# Computed values of surface energy, mean nearest-neighbour distance, electron affinity and ionisation energy for films with (11-20) faces

Calculations with PBEsol in Quantum ESPRESSO 7.5 gave the surface energy, mean nearest-neighbour distance, electron affinity and ionisation energy of 13 films with (11-20) faces, which are collected in this table.

| crystal | crystal structure | film | surface energy (J/m²) | mean nearest-neighbour distance (Å) | electron affinity (eV) | ionisation energy (eV) |
|---|---|---|---|---|---|---|
| InAlN2(11-20) | R3m | 5.0 Å | 1.720 | 1.894 | 4.43 | 4.968 |
| ScAlN2(11-20) | P3m1 | 5.0 Å | 1.718 | 1.890 | 2.59 | 4.346 |
| ScGaN2(11-20) | R3m | 9.9 Å | 1.453 | 1.951 | 2.58 | 4.263 |
| InN(11-20) | wurtzite | 10.6 Å | 1.452 | 2.112 | 5.03 | 5.367 |
| AlInO3(11-20) | R3c | 7.7 Å | 1.406 | 1.905 | 4.83 | 6.635 |
| YAlN2(11-20) | P3m1 | 6.9 Å | 0.985 | 1.965 | 2.09 | 3.964 |
| In2CS(11-20) | R3m | 7.6 Å | 0.865 | 2.231 | 4.38 | 4.960 |
| Mg2SeS(11-20) | R-3m | 3.8 Å | 0.651 | 2.417 | 3.46 | 5.367 |
| PtTeS(11-20) | P3m1 | 3.8 Å | 0.640 | 2.294 | 3.95 | 4.579 |
| In5As4P(11-20) | R3m | 6.4 Å | 0.596 | 2.601 | 4.57 | 4.967 |
| Cd2SeS(11-20) | R-3m | 7.8 Å | 0.572 | 2.574 | 4.99 | 5.106 |
| Cd2AsBr(11-20) | P3m1 | 8.3 Å | 0.315 | 2.638 | 4.55 | 4.910 |
| K4ZnAs2(11-20) | R-3m | 14.2 Å | 0.313 | 2.840 | 2.48 | 2.895 |

Crystals with a higher ionisation energy mostly had a larger electron affinity as well. One counterexample was Mg2SeS(11-20), whose ionisation energy of 5.367 eV was higher than that of Cd2AsBr(11-20), at 4.910 eV. Its electron affinity, 3.46 eV, was nevertheless smaller than the 4.55 eV found for Cd2AsBr(11-20). The highest ionisation energy in the table, 6.635 eV, was found for AlInO3(11-20). The lowest, 2.895 eV, was found for K4ZnAs2(11-20).